### Table of mean nearest-neighbour distance and formation energy for crystals of space group P-4m2 that contain oxygen

Listed below are the calculated mean nearest-neighbour distance and formation energy of 10 crystals of space group P-4m2 that contain oxygen. All values come from PBEsol calculations carried out in VASP.

| crystal | mean nearest-neighbour distance (Å) | formation energy (eV/atom) |
|---|---|---|
| Hf3NbO8 | 2.052 | -3.340 |
| Zr2HfTaO8 | 2.066 | -3.282 |
| Zr2HfVO8 | 2.028 | -3.188 |
| TaAlO4 | 1.910 | -2.837 |
| ZrNbGe2O8 | 1.947 | -2.251 |
| Zr2NbSiO8 | 1.975 | -2.825 |
| Al2O3 | 1.941 | -2.464 |
| TiSi2SnO8 | 1.658 | -2.501 |
| Zr2HfNbO8 | 2.062 | -3.290 |
| ZrTi3O8 | 1.963 | -3.234 |

As a general tendency, the mean nearest-neighbour distance is smaller where the formation energy is higher. The tendency does not hold for every pair. For Zr2HfTaO8, the formation energy is higher than for Hf3NbO8 (-3.282 eV/atom and -3.340 eV/atom), but the mean nearest-neighbour distance is larger (2.066 Å and 2.052 Å). The mean nearest-neighbour distance is largest for Zr2HfTaO8, at 2.066 Å, and smallest for TiSi2SnO8, at 1.658 Å.